# Minimum optical phonon frequency, formation energy and maximum zone-centre phonon frequency without LO shift in a set of crystals of three elements

The table lists 12 crystals of three elements with their minimum optical phonon frequency, formation energy and maximum zone-centre phonon frequency without LO shift, calculated with LDA in CP2K 2026.2.

| crystal | structure | min. optical phonon at Γ (cm⁻¹) | formation energy (eV/atom) | max. phonon at Γ, no LO shift (cm⁻¹) |
|---|---|---|---|---|
| In2SbAs | P4mm | 41 | 0.0188 | 167.06 |
| GaIn2P3 | I-4m2 | 63 | -0.2671 | 351.32 |
| Ga3P2N | P3m1 | 71 | -0.3244 | 585.73 |
| Al2SbAs | P3m1 | 57 | -0.3054 | 361.61 |
| InBSb2 | R3m | 41 | 0.4378 | 531.01 |
| GaAlAs2 | R3m | 65 | -0.2208 | 366.32 |
| ZnSnO2 | P2_1/m | 69 | -1.3404 | 597.68 |
| InTlN2 | Cm | 55 | 0.2316 | 565.01 |
| GeBi2I2 | R-3m | -40 | -0.3243 | 151.93 |
| In2BSb3 | I-4m2 | 34 | 0.2740 | 465.85 |
| ScInO3 | P6_3/mmc | 69 | -2.8034 | 660.60 |
| LaYO3 | P3m1 | 125 | -3.7449 | 512.04 |

Among these crystals, LaYO3 has the lowest formation energy, -3.7449 eV/atom, while that of InBSb2 is highest, 0.4378 eV/atom. The minimum optical phonon frequency and the formation energy tend to move in opposite directions: a higher minimum optical phonon frequency usually means a lower formation energy. For InTlN2 and GeBi2I2, the minimum optical phonon frequency is 55 cm⁻¹ and -40 cm⁻¹, and the formation energy is 0.2316 eV/atom and -0.3243 eV/atom. Here the crystal with the higher minimum optical phonon frequency has the higher formation energy, against the tendency. GaAlAs2 and Al2SbAs form a further exception: GaAlAs2 has the higher minimum optical phonon frequency (65 cm⁻¹ against 57 cm⁻¹), yet its formation energy of -0.2208 eV/atom is higher than the -0.3054 eV/atom of Al2SbAs. A mean formation energy of -2.6296 eV/atom holds for the 3 crystals that contain oxygen, against -0.0533 eV/atom for the rest.

When a phonon frequency is listed as negative, the frequency is in fact imaginary. This indicates that the structure, in this form, is not stable.